# Crystals of space group Fm-3m that contain bromine: density, lattice parameter a and formation energy

This table holds density, lattice parameter a and formation energy for 10 crystals of space group Fm-3m that contain bromine, all calculated in UPET at the PET-OMat-S level.

\begin{tabular}{lrrr}
\hline
crystal & density (g/cm³) & a (Å) & formation energy (eV/atom) \\
\hline
Na2CuPbBr6 & 4.02 & 10.954 & -0.96 \\
K2PtBr6 & 4.24 & 10.564 & -1.14 \\
Rb2InAuBr6 & 4.66 & 11.113 & -1.15 \\
K2CuPbBr6 & 4.10 & 11.027 & -1.15 \\
Rb2CuPbBr6 & 4.50 & 11.076 & -1.19 \\
Cs2CuPbBr6 & 4.86 & 11.159 & -1.23 \\
Rb2SnBr6 & 3.81 & 11.031 & -1.36 \\
K3SbBr6 & 2.86 & 11.865 & -1.38 \\
Rb3SbBr6 & 3.19 & 12.136 & -1.41 \\
Cs3SbBr6 & 3.43 & 12.467 & -1.47 \\
\hline
\end{tabular}

As a rule, the formation energy is lower in crystals whose lattice parameter a is larger. Rb2InAuBr6 and Rb2SnBr6 break the pattern. Lattice parameter a: 11.113 Å for Rb2InAuBr6, 11.031 Å for Rb2SnBr6. Formation energy: −1.15 eV/atom for Rb2InAuBr6, −1.36 eV/atom for Rb2SnBr6, so the formation energy of Rb2InAuBr6 is higher. Down the group, lattice parameter a rises at each step: Na2CuPbBr6 10.954 Å, K2CuPbBr6 11.027 Å, Rb2CuPbBr6 11.076 Å, Cs2CuPbBr6 11.159 Å.